The table listed the elastic constant C44, estimated Vickers hardness and volume per atom of 10 crystals of space group P-4m2, calculated with MACE-MPA-0 in MACE. The mean atomic mass listed for each crystal followed from its formula and was not computed.

\begin{tabular}{lrrrr}
\hline
crystal & mean atomic mass (u) & C44 (GPa) & estimated Vickers hardness (GPa) & volume per atom (Å³) \\
\hline
In2SbP & 95.6 & 26.68 & 3 & 31.2 \\
In4SbAsP2 & 89.7 & 30.00 & 3 & 29.6 \\
Ge3Sn & 84.1 & 33.54 & 4 & 26.1 \\
AlInSbP & 73.6 & 34.80 & 4 & 27.7 \\
Si3Sn & 50.7 & 37.12 & 5 & 24.0 \\
Al2AsP & 40.0 & 55.14 & 6 & 21.9 \\
Si3Ge & 39.2 & 59.31 & 7 & 21.1 \\
Ga3BP2N2 & 38.7 & 66.68 & 8 & 13.8 \\
GaInN2 & 53.1 & 78.93 & 9 & 13.7 \\
B2AsP & 31.9 & 124.80 & 14 & 12.7 \\
\hline
\end{tabular}

The crystals with the higher estimated Vickers hardness generally also had the higher elastic constant C44. Of the crystals listed, B2AsP had the highest elastic constant C44, 124.80 GPa, and In2SbP had the lowest elastic constant C44, 26.68 GPa. The 3 crystals that contain antimony had a mean elastic constant C44 of 30.49 GPa, the others a mean of 65.07 GPa.